**Computed band gaps for crystals that contain oxygen**

Calculations with WC in SIESTA 5.4.2 gave the band gaps listed here for 10 crystals that contain oxygen. The geometries used here came from an earlier relaxation with PBEsol. Unlike the other columns, the mean atomic mass was fixed by the formula alone.

| crystal | structure | band gap (eV) | mean atomic mass (u) |
|---|---|---|---|
| Sr2TiNbO6 | P4/mmm | 0.000 | 41.20 |
| BaZrSeO2 | P4/mmm | 1.614 | 67.90 |
| KAlO2 | Fd-3m | 2.981 | 24.52 |
| CaZr2PbO6 | Pmm2 | 3.207 | 52.57 |
| SrZr2PbO6 | I-42m | 3.307 | 57.33 |
| ZrHfO4 | R-3m | 3.380 | 55.62 |
| Sc2O3 | C2/m | 3.738 | 27.58 |
| SiGeO4 | C222_1 | 4.071 | 27.45 |
| HfO2 | Pca2_1 | 4.245 | 70.16 |
| SiCO4 | P2 | 6.474 | 17.35 |

No clear relation between mean atomic mass and band gap showed up in this table. SiCO4 had the largest band gap, 6.474 eV, and Sr2TiNbO6 the smallest, 0.000 eV.